Computed minimum optical phonon frequency and band gap: crystals of space group R-3m

For 6 crystals of space group R-3m, minimum optical phonon frequency and band gap were calculated with PBEsol, using VASP.

```
crystal   min. optical phonon at Γ (cm⁻¹)  band gap (eV)
BaSiF6                                 11           7.64
InAgCl2                                46           1.44
GaIn3H12                               42           0.28
Ti2GaC                                132           0.00
Al2PN                                 221           0.00
CaSi2                                 169           0.00
```

The minimum optical phonon frequency and the band gap tend to move in opposite directions: a higher minimum optical phonon frequency mostly comes with a smaller band gap. InAgCl2 does not fit this trend. Its minimum optical phonon frequency is higher than that of GaIn3H12 (46 cm⁻¹ against 42 cm⁻¹), yet its band gap is larger (1.44 eV against 0.28 eV).